**Mean nearest-neighbour distance and surface energy computed for films that contain lanthanum**

15 films that contain lanthanum were calculated with PET-OMAD-S in UPET 0.3.1. The table gives their mean nearest-neighbour distance and surface energy.

| crystal | crystal structure | film | mean nearest-neighbour distance (Å) | surface energy (J/m²) |
|---|---|---|---|---|
| LaRuSi3(100) | I4mm | 6.4 Å | 2.50 | 1.2 |
| CaLaCu4Ge4(010) | C2/m | 6.3 Å | 2.51 | 1.2 |
| LaNiSi(110) | I4_1md | 5.9 Å | 2.46 | 1.0 |
| LaCuTeO(100) | P4/nmm | 8.4 Å | 2.43 | 0.5 |
| NaLaZn2Ag2(010) | Cm | 7.0 Å | 2.74 | 0.8 |
| LaAu(010) | Cmcm | 22.7 Å | 3.14 | 0.6 |
| LaPd2Ge2(100) | I4/mmm | 6.5 Å | 2.60 | 1.1 |
| LaAs(110) | rock salt | 6.6 Å | 2.99 | 1.0 |
| LaMg3(110) | Fm-3m | 7.9 Å | 3.16 | 0.7 |
| LaYO3(11-20) | P-3m1 | 5.7 Å | 2.23 | 1.1 |
| LaTe(001) | rock salt | 16.0 Å | 3.14 | 0.3 |
| LaBi(001) | rock salt | 13.1 Å | 3.22 | 0.3 |
| LaB6(111) | Pm-3m | 9.5 Å | 1.83 | 1.5 |
| BaLaBi(010) | Imm2 | 7.8 Å | 3.41 | 0.4 |
| LaHg(110) | CsCl type | 16.6 Å | 3.27 | 0.6 |

The mean nearest-neighbour distance is largest for BaLaBi(010) at 3.41 Å and smallest for LaB6(111) at 1.83 Å. The surface energy and the mean nearest-neighbour distance tend to move in opposite directions across the table. Counterexample: LaAs(110), surface energy 1.0 J/m², mean nearest-neighbour distance 2.99 Å, against LaCuTeO(100), surface energy 0.5 J/m², mean nearest-neighbour distance 2.43 Å. The surface energy is higher for LaAs(110), the mean nearest-neighbour distance larger.